Here are 15 silicon-doped crystals, each with its distance to the site's neighbours and change in volume per atom as calculated with PBEsol in Quantum ESPRESSO 7.5.

| crystal | crystal structure | defect | mean distance to neighbours (Å) | change in volume (%) |
|---|---|---|---|---|
| HfO2 | P2_1/c | Si-doped, cell of 24 atoms | 2.03 | -2.68 |
| In3SbAs2 | P3m1 | Si-doped, cell of 24 atoms | 2.57 | -2.30 |
| Cu2AuAsS4 | P-42m | Si-doped, cell of 32 atoms | 2.17 | -1.60 |
| InCuSe2 | I-42d | Si-doped, cell of 32 atoms | 2.44 | -1.26 |
| Sr2GaSbO6 | P4/mbm | Si-doped, cell of 40 atoms | 1.85 | -0.75 |
| AlB2N3 | I-4m2 | Si-doped, cell of 30 atoms | 1.75 | -0.69 |
| MgGeAs2 | I-42d | Si-doped, cell of 32 atoms | 2.36 | -0.66 |
| Be2AlGaIr4 | R-3m | Si-doped, cell of 32 atoms | 2.47 | -0.46 |
| Ca3GeO | Imma | Si-doped, cell of 30 atoms | 3.30 | -0.13 |
| Al3Rh | Cu3Au type | Si-doped, cell of 32 atoms | 2.72 | 0.00 |
| In3AsP2 | P3m1 | Si-doped, cell of 24 atoms | 2.56 | 0.54 |
| ScBS3 | I-4m2 | Si-doped, cell of 25 atoms | 2.21 | 2.59 |
| GaIn3N4 | P3m1 | Si-doped, cell of 32 atoms | 2.43 | 3.72 |
| YSc4N5 | R-3m | Si-doped, cell of 30 atoms | 2.49 | 4.29 |
| Ca3BN3 | P4/mmm | Si-doped, cell of 28 atoms | 1.81 | 5.68 |

In this set, the change in volume per atom and the distance to the site's neighbours seem to vary independently of each other.